Change in volume per atom and distance to the site's neighbours of point defects in crystals that contain tellurium

The table lists the change in volume per atom and distance to the site's neighbours of 19 point defects in crystals that contain tellurium, calculated with PBEsol in VASP 6.6.1.

| crystal | crystal structure | defect | change in volume (%) | mean distance to neighbours (Å) |
|---|---|---|---|---|
| Cd3TeO6 | P2_1/c | 16.7% In | 1.747 | 2.3496 |
| CdHgTeS | P3m1 | P-doped, cell of 32 atoms | −0.462 | 2.4584 |
| Zn6TeS5 | P3m1 | Cl-doped, cell of 48 atoms | 1.465 | 2.5332 |
| Cd6Te2Se3S | P3m1 | 16.7% Ga | −1.040 | 2.5851 |
| CdTe | zinc blende | Pt-doped, cell of 32 atoms | −1.730 | 2.5984 |
| Hg2TeS | R3m | Se-doped, cell of 28 atoms | −1.391 | 2.6555 |
| BeTe | zinc blende | Si-doped, cell of 54 atoms | 1.744 | 2.7159 |
| HgZnTe2 | P-4m2 | 25% Bi | 1.106 | 2.7574 |
| MgHg4Te5 | I-4m2 | 20% Sb | −1.163 | 2.7725 |
| HgTe | P3_121 | Se-doped, cell of 24 atoms | −1.174 | 2.8122 |
| Cd4Te3Se | R3m | 25% In | 4.587 | 2.8524 |
| GeSb2Te4 | R-3m | P-doped, cell of 28 atoms | −2.111 | 2.8529 |
| Cd5Te4S | R3m | Tl-doped, cell of 30 atoms | 1.544 | 2.8853 |
| SnTe | rock salt | As-doped, cell of 32 atoms | −2.119 | 2.9448 |
| SnPb3Te3Se | P4/mmm | P-doped, cell of 32 atoms | −1.183 | 2.9597 |
| ScTe | P6_3/mmc | 6.25% Cl | −0.602 | 3.0217 |
| TeSe | C2 | 16.7% Br | 0.742 | 3.0325 |
| NaAuTe | P6_3/mmc | Pb-doped, cell of 24 atoms | 2.529 | 3.0846 |
| LuTe | NiAs type | 25% I | −0.519 | 3.1091 |

The distance to the site's neighbours says little about the change in volume per atom in this set of crystals.